Notes on substitution energy and distance to the site's neighbours in gold-doped crystals that contain nickel

The table lists substitution energy and distance to the site's neighbours for 9 gold-doped crystals that contain nickel, all calculated with SevenNet-0 in SevenNet 0.13.0.

```
crystal     crystal structure                      defect  substitution energy (eV)  mean distance to neighbours (Å)
MgNi                CsCl type  Au-doped, cell of 32 atoms                     −1.03                           2.7483
CaMgNi4                 F-43m  Au-doped, cell of 24 atoms                     −0.47                           2.5917
InNi3              Cu3Au type  Au-doped, cell of 32 atoms                      0.10                           2.7400
Ni3Pt              Cu3Au type  Au-doped, cell of 32 atoms                      0.56                           2.6530
FeNi3              Cu3Au type  Au-doped, cell of 32 atoms                      0.74                           2.5864
Al2NiRu               Heusler  Au-doped, cell of 32 atoms                      0.84                           2.6580
Hf2NiPtGe2              P-4m2  Au-doped, cell of 24 atoms                      0.94                           2.6935
CoNi3Si8                 Cmmm  Au-doped, cell of 24 atoms                      1.75                           2.5803
Co4NiSi10                C2/m  Au-doped, cell of 30 atoms                      1.88                           2.5782
```

In crystals whose distance to the site's neighbours is larger, the substitution energy is mostly lower. The trend fails for Au-doped Hf2NiPtGe2 and Au-doped CaMgNi4. Although the distance to the site's neighbours of Au-doped Hf2NiPtGe2 is larger (2.6935 Å, against 2.5917 Å), its substitution energy is higher, at 0.94 eV against −0.47 eV.